### Band gaps for a set of crystals of three elements

For 12 crystals of three elements, we calculated the band gaps with HSE06@PBE, using GPAW, and collect the results in the following table. All structures were taken from an earlier relaxation with rev-vdW-DF2. The mean atomic mass is given for reference. It depends only on the formula and was not computed.

```
crystal           mean atomic mass (u)  band gap (eV)
Sn3Se2S4 (P3m1)                     71           1.42
Pb3SO6 (Cmcm)                       75           3.84
SnIBr (P3m1)                       109           2.54
Sn3SeO6 (P-1)                       53           2.62
W4Te7S (Cm)                        138           1.04
WMo3Se8 (P-6m2)                     92           1.29
Ge2PBr (Pmn2_1)                     64           1.54
Zn3SeC (R32)                        57           1.81
CdPbSe2 (R3m)                      119           1.64
B5SbN6 (Cm)                         22           3.85
W2TeSe3 (Pmn2_1)                   122           1.29
In2IBr (Amm2)                      109           1.51
```

The largest band gap in the table belongs to B5SbN6, with 3.85 eV, and the smallest band gap to W4Te7S, with 1.04 eV. In most cases, a larger band gap goes together with a lower mean atomic mass. The trend does not hold for SnIBr and Sn3Se2S4. Although SnIBr has the larger band gap of the two (2.54 eV against 1.42 eV), its mean atomic mass is higher than that of Sn3Se2S4 (109 u against 71 u). For the 3 crystals that contain tungsten, the mean band gap comes to 1.21 eV. The other crystals give a mean of 2.31 eV.